Table of density of states near the Fermi level and Fermi velocity for crystals of space group R3m

Calculated values only: density of states near the Fermi level and Fermi velocity of 8 crystals of space group R3m, obtained with SIESTA at the WC level. Before these calculations, all structures had been relaxed using PBEsol. Mean atomic masses come from the formulas, not from the calculations.

```
crystal	DOS within 0.2 eV of the Fermi level (states/eV per atom)	mean atomic mass (u)	mean Fermi velocity (×10⁵ m/s)
Ni2CuRu	1.289	70.50	2.6
TiWBC	0.370	63.63	4.5
NbPb2B	0.512	129.53	4.8
NbSn2B	0.482	85.28	4.9
NbSi2B	0.405	39.97	5.4
TiWCN	0.331	64.43	6.3
NbGe2B	0.325	62.24	6.6
Si2GeC	0.235	35.20	8.3
```

Broadly, where the Fermi velocity is higher, the density of states near the Fermi level is lower. NbSn2B and TiWBC go against this: NbSn2B has the higher Fermi velocity (4.9 ×10⁵ m/s against 4.5 ×10⁵ m/s), yet its density of states near the Fermi level is higher, 0.482 states/eV per atom against 0.370 states/eV per atom. Mean Fermi velocity: 6.4 ×10⁵ m/s for the 3 crystals that contain carbon, 4.9 ×10⁵ m/s for all others.